The table covers 9 point defects in crystals that contain cadmium. Each row gives the maximum gap near the Fermi level and substitution energy as calculated with LDA in GPAW 26.7.0.

| crystal | crystal structure | defect | max. gap near the Fermi level (eV) | substitution energy (eV) |
|---|---|---|---|---|
| Zn2Cd3TeS4 | R3m | Be-doped, cell of 30 atoms | 0.519 | −0.3 |
| CdTe | zinc blende | Zn-doped, cell of 32 atoms | 0.622 | 0.0 |
| BaCdAsF | P4/nmm | In-doped, cell of 32 atoms | 0.451 | 0.8 |
| ZnCd3S4 | P-43m | Cu-doped, cell of 32 atoms | 0.961 | 1.3 |
| ZnCdSeS | P3m1 | P-doped, cell of 32 atoms | 0.797 | 1.7 |
| CdSe | zinc blende | P-doped, cell of 32 atoms | 0.387 | 1.9 |
| ZnCdTe2 | P-4m2 | Bi-doped, cell of 32 atoms | 1.022 | 2.2 |
| ZnCdSn2O6 | R3 | Cu-doped, cell of 40 atoms | 0.461 | 2.2 |
| MgZn4CdO6 | P3m1 | S-doped, cell of 36 atoms | 0.598 | 2.4 |

For this set, knowing the substitution energy tells you little about the maximum gap near the Fermi level. Averaged over the 6 entries that contain zinc, the maximum gap near the Fermi level is 0.726 eV. The remaining crystals average 0.487 eV. Defects are taken as neutral, and atoms removed or added are exchanged with the pure elements.